For 13 crystals of three elements, the shear modulus, longitudinal speed of sound and maximum zone-centre phonon frequency without LO shift were calculated with PET-OMat-S. The calculations were done in UPET. The table shows the results.

```
crystal,structure,shear modulus (GPa),longitudinal speed of sound (km/s),"max. phonon at Γ, no LO shift (cm⁻¹)"
TaCrN2,P4/mmm,101.25,6.09,491
Co3PtSi4,Pm,83.37,6.11,438
Mg3Cu3Bi4,P-43m,1.81,2.61,183
LaVMo2,P2/m,29.71,4.01,237
Cs5Sr2Bi3,I4/mmm,6.87,2.16,101
AlIn2Sb3,I-4m2,20.26,3.65,293
HfTiB2,P4/mmm,50.63,5.56,613
Sc2Pd2Pb,P4/mbm,36.66,4.08,224
InBiN2,R-3m,58.31,4.86,432
VCo2Si2,I4/mmm,61.17,6.71,556
HfCrN2,P-6m2,153.53,6.73,606
RuWSi,half-Heusler,71.32,5.62,301
Ta5MoC6,C2/m,182.94,6.47,673
```

- The highest longitudinal speed of sound in the table belongs to HfCrN2 (6.73 km/s). The lowest longitudinal speed of sound belongs to Cs5Sr2Bi3 (2.16 km/s).
- In most cases, a higher longitudinal speed of sound goes with a higher shear modulus.
- The trend does not hold for VCo2Si2 and TaCrN2. VCo2Si2 has a longitudinal speed of sound of 6.71 km/s, while TaCrN2 has 6.09 km/s. However, VCo2Si2 has a shear modulus of 61.17 GPa, which is lower than the 101.25 GPa of TaCrN2.
- The mean longitudinal speed of sound differs between two groups. It is 3.21 km/s for the 3 crystals that contain bismuth. It is 5.50 km/s for the others.
- The longitudinal speed of sound of VCo2Si2 (6.71 km/s) is almost equal to that of HfCrN2 (6.73 km/s). Yet the shear modulus differs clearly, with 61.17 GPa for VCo2Si2 and 153.53 GPa for HfCrN2.